Computed Poisson's ratio, bulk modulus, transverse speed of sound and formation energy for a set of crystals of four elements

For 13 crystals of four elements, the Poisson's ratio, bulk modulus, transverse speed of sound and formation energy were calculated with SevenNet-l3i5 in SevenNet 0.13.0. The values are given below.

| crystal | Poisson's ratio | bulk modulus (GPa) | transverse speed of sound (km/s) | formation energy (eV/atom) |
|---|---|---|---|---|
| TaMnAlIr (F-43m) | 0.4462 | 184.67 | 1.3 | −0.6453 |
| AlW3MoS8 (R3m) | 0.3572 | 89.60 | 2.1 | −0.7469 |
| LaLuNb2O8 (C2) | 0.3421 | 121.42 | 2.6 | −3.0884 |
| LuTa2InO8 (P2) | 0.3251 | 155.09 | 2.7 | −2.8214 |
| YCo2Ni2B (C222) | 0.3494 | 162.17 | 2.7 | −0.3964 |
| MnAlCoCu (P4mm) | 0.3161 | 133.41 | 2.8 | −0.1822 |
| NaHf2BiO6 (Fm-3m) | 0.3075 | 169.08 | 3.0 | −2.5253 |
| Al3In2CuO8 (Cm) | 0.3417 | 146.54 | 3.1 | −2.1292 |
| TiZn2GeO6 (R3) | 0.3091 | 178.19 | 3.7 | −1.9231 |
| SiGeSnN4 (I2_12_12_1) | 0.3084 | 176.46 | 3.8 | −0.2446 |
| Li2AlGaO4 (Pc) | 0.2617 | 87.60 | 3.9 | −2.3869 |
| Ta3Nb4VN8 (Cm) | 0.2725 | 304.63 | 4.0 | −1.0880 |
| TiTaNbC3 (Pm) | 0.2452 | 293.00 | 4.5 | −0.7325 |

The transverse speed of sound of TiTaNbC3, 4.5 km/s, is the highest transverse speed of sound in the table. At the other end stands TaMnAlIr with 1.3 km/s. Crystals with a higher transverse speed of sound mostly have a lower Poisson's ratio.

An exception is Al3In2CuO8: its transverse speed of sound is higher than that of MnAlCoCu (3.1 km/s against 2.8 km/s), yet its Poisson's ratio is higher (0.3417 against 0.3161). A mean transverse speed of sound of 3.7 km/s is found for the 3 crystals that contain niobium, against 2.9 km/s for the rest.